Record of mean nearest-neighbour distance, effective electron mass and effective hole mass for crystals of space group P3m1

Runs in GPAW 26.7.0 with r2SCAN gave the mean nearest-neighbour distance, effective electron mass and effective hole mass of the 8 crystals of space group P3m1 listed in the table.

| crystal | mean nearest-neighbour distance (Å) | electron mass (mₑ) | hole mass (mₑ) |
|---|---|---|---|
| Cd4Hg2Se5S | 2.631 | 0.05 | 0.16 |
| GaAlAs2 | 2.457 | 0.14 | 0.22 |
| ZnTe | 2.637 | 0.12 | 0.24 |
| Zn3Cd3Te5S | 2.638 | 0.13 | 0.29 |
| Al4SbAs3 | 2.488 | 0.17 | 0.29 |
| Al3P2N | 2.133 | 0.21 | 0.39 |
| ScAlP2 | 2.421 | 0.91 | 2.13 |
| Mg4SiGeO8 | 1.809 | 0.44 | 3.74 |

A larger effective electron mass tended to go with a smaller mean nearest-neighbour distance in this table. Against this tendency, the mean nearest-neighbour distance of Zn3Cd3Te5S (2.638 Å) was larger than that of Cd4Hg2Se5S (2.631 Å), even though Zn3Cd3Te5S had the larger effective electron mass (0.13 mₑ against 0.05 mₑ). Of the crystals in the table, Zn3Cd3Te5S had the largest mean nearest-neighbour distance (2.638 Å) and Mg4SiGeO8 the smallest mean nearest-neighbour distance (1.809 Å).